Calculated maximum gap near the Fermi level and defect formation energy for hydrogen interstitials

The 13 hydrogen interstitials in this table are compared by maximum gap near the Fermi level and defect formation energy. The calculations used PBEsol and were run in VASP.

<table>
<tr><th>crystal</th><th>crystal structure</th><th>defect</th><th>max. gap near the Fermi level (eV)</th><th>defect formation energy (eV)</th></tr>
<tr><td>PtO2</td><td>Pnnm</td><td>H interstitial, cell of 25 atoms</td><td>0.53</td><td>-0.274</td></tr>
<tr><td>GaP</td><td>wurtzite</td><td>H interstitial, cell of 37 atoms</td><td>0.82</td><td>1.837</td></tr>
<tr><td>CrF3</td><td>R-3c</td><td>H interstitial, cell of 33 atoms</td><td>0.92</td><td>1.119</td></tr>
<tr><td>Li2PdH4</td><td>I4/mmm</td><td>H interstitial, cell of 29 atoms</td><td>0.93</td><td>0.922</td></tr>
<tr><td>ZnTe</td><td>zinc blende</td><td>H interstitial, cell of 33 atoms</td><td>1.40</td><td>2.051</td></tr>
<tr><td>ScGaO3</td><td>P6_3/mmc</td><td>H interstitial, cell of 31 atoms</td><td>2.08</td><td>1.019</td></tr>
<tr><td>TiZn2O4</td><td>P4_322</td><td>H interstitial, cell of 29 atoms</td><td>2.31</td><td>1.056</td></tr>
<tr><td>Sr2Zr7O16</td><td>R-3</td><td>H interstitial, cell of 26 atoms</td><td>3.09</td><td>1.644</td></tr>
<tr><td>MgAlGaO4</td><td>Imma</td><td>H interstitial, cell of 29 atoms</td><td>3.66</td><td>3.195</td></tr>
<tr><td>Zr3HfO8</td><td>Pmm2</td><td>H interstitial, cell of 25 atoms</td><td>3.74</td><td>2.648</td></tr>
<tr><td>Si3N4</td><td>I-43d</td><td>H interstitial, cell of 29 atoms</td><td>3.87</td><td>2.895</td></tr>
<tr><td>HfO2</td><td>P4_2/mnm</td><td>H interstitial, cell of 25 atoms</td><td>4.04</td><td>2.252</td></tr>
<tr><td>SiO2</td><td>Pnnm</td><td>H interstitial, +0.8% biaxial strain in the (100) plane, cell of 25 atoms</td><td>5.25</td><td>5.314</td></tr>
</table>

Sorted by defect formation energy, the crystals fall roughly into the same order by maximum gap near the Fermi level. A higher defect formation energy usually comes with a larger maximum gap near the Fermi level. The H interstitial in GaP and the H interstitial in ScGaO3 run against this tendency. Although the defect formation energy of the H interstitial in GaP is higher, 1.837 eV as against 1.019 eV, its maximum gap near the Fermi level (0.82 eV) is smaller than that of the H interstitial in ScGaO3 (2.08 eV). The defect formation energy ranges from -0.274 eV for the H interstitial in PtO2 to 5.314 eV for the H interstitial in SiO2. Energies of the defects refer to the neutral state and to exchange of atoms with the pure elements.